Listed here are 10 crystals of two elements with their product of resistivity and mean free path and basal-plane Drude plasma energy, all calculated at the r2SCAN level using VASP 6.6.1. All structures were relaxed with PBEsol before these calculations.

```
crystal           resistivity × mean free path (×10⁻¹⁶ Ω m²)  basal-plane Drude plasma energy (eV)
TaAl2 (I4/mmm)                                          8.49                                 6.123
TiS (P4/nmm)                                            8.56                                 6.487
CaLi (CsCl type)                                       10.97                                 5.740
ZrS (P4/nmm)                                            8.81                                 7.446
Ca2N (R-3m)                                            31.70                                 3.405
AlIn (P4/mmm)                                           5.81                                11.671
RhRu (P4/mmm)                                           3.76                                 9.805
AuPd (P4/mmm)                                           9.36                                 6.919
PtIr (P4/mmm)                                           3.96                                 8.597
TiAl2 (I4/mmm)                                         13.13                                 5.054
```

On the whole, the product of resistivity and mean free path is smaller where the basal-plane Drude plasma energy is higher. One exception is ZrS, whose basal-plane Drude plasma energy of 7.446 eV is higher than the 6.123 eV of TaAl2, whilst its product of resistivity and mean free path, 8.81 ×10⁻¹⁶ Ω m², is larger than 8.49 ×10⁻¹⁶ Ω m². AlIn has the highest basal-plane Drude plasma energy in the table (11.671 eV), and Ca2N the lowest basal-plane Drude plasma energy (3.405 eV).